We calculated the density of states near the Fermi level and work function of 12 films with (110) faces with r2SCAN+SOC, using the unnamed code, and collected the results in the table below. The crystal structures were relaxed beforehand with r2SCAN.

```
crystal        crystal structure    film  DOS within 0.2 eV of the Fermi level (states/eV per atom)  work function (eV)
Ag8Au(110)                I4/mmm  12.2 Å                                                        0.3                 4.2
TaC(110)             zinc blende   5.1 Å                                                        0.3                 4.0
Li2GaAu(110)               F-43m   6.5 Å                                                        0.4                 3.7
YPt2Ge2(110)              P4/nmm   4.2 Å                                                        0.4                 4.1
ZrTiN2(110)               P4/mmm  11.0 Å                                                        0.4                 2.3
Al3CuRu2(110)             P4/mmm   8.6 Å                                                        0.5                 4.8
MoAs2(110)                  C2/m   9.1 Å                                                        0.6                 4.8
MgNbPt2(110)              P4/mmm   4.0 Å                                                        0.7                 4.3
ThS(110)               rock salt  10.0 Å                                                        0.9                 3.0
Th3LaZn2(110)               Fmm2   7.3 Å                                                        1.1                 3.1
V8Au(110)                 I4/mmm  12.5 Å                                                        1.2                 4.7
Th(110)                      fcc   8.8 Å                                                        1.4                 2.9
```

The mean density of states near the Fermi level is 1.1 states/eV per atom among the 3 crystals that contain thorium and 0.5 states/eV per atom among the others. The work function and the density of states near the Fermi level show no clear relation in this table.